Crystals that contain aluminium: volume per atom and density

This page collects the calculated volume per atom and density of 13 crystals that contain aluminium, obtained with SevenNet-l3i5 in SevenNet 0.13.0. The mean atomic mass column is derived from the formula, not computed.

| crystal | structure | mean atomic mass (u) | volume per atom (Å³) | density (g/cm³) |
|---|---|---|---|---|
| AlGa3O6 | Cm | 33.2 | 10.56 | 5.2 |
| Al2GaInN4 | P4mm | 36.8 | 10.74 | 5.7 |
| VAlCd4O8 | P2/m | 46.8 | 12.03 | 6.5 |
| MnAl4Co2Ni | P4/mmm | 42.4 | 12.12 | 5.8 |
| La2ScAlO6 | I4/m | 44.6 | 12.27 | 6.0 |
| Sc3AlGa2N6 | Cm | 32.1 | 12.53 | 4.3 |
| TiAl6Ru3 | Amm2 | 51.3 | 14.35 | 5.9 |
| AlPd | CsCl type | 66.7 | 14.56 | 7.6 |
| AlPd | Pnma | 66.7 | 14.63 | 7.6 |
| Al2Cu | antifluorite | 39.2 | 16.18 | 4.0 |
| Al3GaP4 | Cc | 34.3 | 20.79 | 2.7 |
| Al2AsP | Ima2 | 40.0 | 22.01 | 3.0 |
| SrAl2Si2 | P-3m1 | 39.6 | 22.84 | 2.9 |

Crystals with a higher density mostly have a higher mean atomic mass as well. AlGa3O6 goes against this: its density is higher than that of SrAl2Si2 (5.2 g/cm³ against 2.9 g/cm³), yet its mean atomic mass is lower (33.2 u against 39.6 u). Although the atoms of SrAl2Si2 are heavier, its volume per atom of 22.84 Å³ against 10.56 Å³ for AlGa3O6 more than makes up for it, so SrAl2Si2 is the less dense of the two.